**Density of states near the Fermi level and change in volume per atom of point defects in crystals that contain arsenic**

Using the unnamed code with PBEsol, I obtained density of states near the Fermi level and change in volume per atom for 13 point defects in crystals that contain arsenic. These are listed in the table.

| crystal | crystal structure | defect | DOS within 0.4 eV of the Fermi level (states/eV per atom) | change in volume (%) |
|---|---|---|---|---|
| Th4AsP3 | Im-3m | Si-doped, cell of 32 atoms | 0.69 | -0.03 |
| InAs | rock salt | 6.25% Si | 0.54 | -0.05 |
| Ga3AlAs4 | Pm-3m | Cd-doped, cell of 32 atoms | 0.49 | 1.21 |
| MoAs | P6_3/mmc | W-doped, cell of 32 atoms | 0.47 | 0.05 |
| SrNiAgAs2 | I-4m2 | 10% P, +2% biaxial strain in the (001) plane | 0.39 | -0.88 |
| Cu3AsS4 | Pmn2_1 | Sb-doped, cell of 32 atoms | 0.33 | 2.68 |
| La6Bi3SbAs2 | C2/m | P-doped, cell of 36 atoms | 0.23 | -1.36 |
| AlAs | NiAs type | Sn-doped, cell of 36 atoms | 0.22 | 1.90 |
| In2AsN | P3m1 | O-doped, cell of 36 atoms | 0.20 | 0.90 |
| AlIn2AsN2 | Pm | 25% Se | 0.20 | 14.98 |
| Al4Ga3As4N3 | Imm2 | 12.5% Si | 0.16 | -0.12 |
| In2SbAs | R3m | Si-doped, cell of 28 atoms | 0.14 | -1.98 |
| CuAsS | Pnma | P-doped, cell of 48 atoms | 0.11 | -0.61 |

The highest density of states near the Fermi level in the table belongs to Si-doped Th4AsP3 (0.69 states/eV per atom), the lowest to P-doped CuAsS (0.11 states/eV per atom). No clear connection between the density of states near the Fermi level and the change in volume per atom shows up in these results. Among the entries, 3 crystals contain nitrogen. Their mean density of states near the Fermi level comes to 0.19 states/eV per atom, while the remaining crystals give 0.36 states/eV per atom.